### Table of sheets that contain tellurium with their computed band gap and mean nearest-neighbour distance

Let's start with the table. It holds the band gap and mean nearest-neighbour distance of 9 sheets that contain tellurium, all computed with LDA in Quantum ESPRESSO 7.5.

```
crystal,band gap (eV),mean nearest-neighbour distance (Å)
W4Te5Se3,0.00,2.606
TaMoTeSe3,0.00,2.556
CuTe2C2N2,0.00,1.502
Ti2TeSe2S,0.00,2.491
VTe2,0.00,2.647
NbTe2,0.00,2.774
TaTe2,0.00,2.769
Pb2TeSe,0.65,2.920
Y2TeSe2,0.89,2.840
```

In general, a larger band gap comes with a larger mean nearest-neighbour distance in this table, with some exceptions. Not every pair fits. For Y2TeSe2 the band gap is 0.89 eV and for Pb2TeSe it is 0.65 eV, so Y2TeSe2 is ahead there. Its mean nearest-neighbour distance, however, is smaller: 2.840 Å for Y2TeSe2, 2.920 Å for Pb2TeSe. The mean nearest-neighbour distance spans from 1.502 Å for CuTe2C2N2 up to 2.920 Å for Pb2TeSe.